**Crystals of two elements and their net spin moments per atom**

In this section we compare 10 crystals of two elements. With PBEsol in Quantum ESPRESSO, we calculate their net spin moments per atom, which the table lists. Before these calculations, we relax the crystal structures with PBE. The mean atomic mass does not come from the calculations. It follows directly from the chemical formula.

```
crystal,net moment per atom (μB),mean atomic mass (u)
CrAs (Pnma),1.222,63.5
CrN (I4/mmm),0.000,33.0
Co2Ge (Pnma),0.434,63.5
NiIr (Pmmm),0.211,125.5
Fe3Co5 (Pmm2),2.123,57.8
TiS (zinc blende),0.316,40.0
Mn5Si3 (P6_3/mcm),1.405,44.9
Fe2Ru (Fmmm),1.905,70.9
Ag2Ru (antifluorite),0.632,105.6
LaCo5 (P6/mmm),1.183,72.3
```

In this table, the mean atomic mass and the net spin moment per atom show no clear relation. At 2.123 μB, the net spin moment per atom of Fe3Co5 is the largest net spin moment per atom in the table. The smallest net spin moment per atom belongs to CrN, with 0.000 μB.